# A look at formation energy and band gap in crystals that contain iodine

For 10 crystals that contain iodine, we calculated the formation energy and band gap. The calculations used LDA and were carried out in GPAW.

| crystal | structure | formation energy (eV/atom) | band gap (eV) |
|---|---|---|---|
| ZrTiI2N2 | Pmm2 | -1.6650 | 0.241 |
| Cu2HgI4 | P-42m | -0.5020 | 0.375 |
| K2IBr | C2/m | -1.8813 | 3.800 |
| Cu2Ag2PI | P4mm | 0.0129 | 0.000 |
| NaPbI3 | cubic perovskite | -0.9427 | 0.904 |
| AuI | wurtzite | -0.1173 | 0.000 |
| SnH5CI3N2 | Amm2 | -0.5726 | 0.308 |
| Mg2SnPI3 | P4/mmm | -0.7366 | 0.000 |
| Cu2IN | I-4m2 | 0.1881 | 0.000 |
| MoAsI | P-6m2 | 0.0073 | 0.000 |

Crystals with a higher formation energy tend to have a smaller band gap. Cu2HgI4 and ZrTiI2N2 go against this tendency. Cu2HgI4 has the higher formation energy, -0.5020 eV/atom against -1.6650 eV/atom. Yet its band gap is larger, 0.375 eV against 0.241 eV. A known trait of LDA is that its band gaps are usually smaller than measured ones.